Volume per atom and minimum direct gap of crystals of space group P-3m1

This page collects 8 crystals of space group P-3m1 together with their volume per atom and minimum direct gap, which we calculated with PBE+D4 using VASP. Note on the columns: the mean atomic mass follows from the formula alone and does not depend on the calculations.

| crystal | mean atomic mass (u) | volume per atom (Å³) | minimum direct gap (eV) |
|---|---|---|---|
| GaInCu2O4 | 47 | 12.49 | 1.0 |
| KAgCl2 | 54 | 25.50 | 2.7 |
| KAgI2 | 100 | 34.37 | 2.4 |
| Li2MgO2 | 14 | 8.55 | 5.0 |
| MgH2O2 | 12 | 8.00 | 4.4 |
| Al5InN6 | 28 | 8.94 | 3.3 |
| AlBN2 | 16 | 12.01 | 2.0 |
| Ag3Br2Cl | 86 | 22.67 | 1.0 |

Crystals with a larger volume per atom mostly have a higher mean atomic mass as well, although the trend is not strict. One exception to this is KAgCl2, which has a larger volume per atom than Ag3Br2Cl (25.50 Å³ against 22.67 Å³), yet its mean atomic mass of 54 u is lower than the 86 u of Ag3Br2Cl. Looking at the volume per atom, the values span from 8.00 Å³ for MgH2O2 to 34.37 Å³ for KAgI2.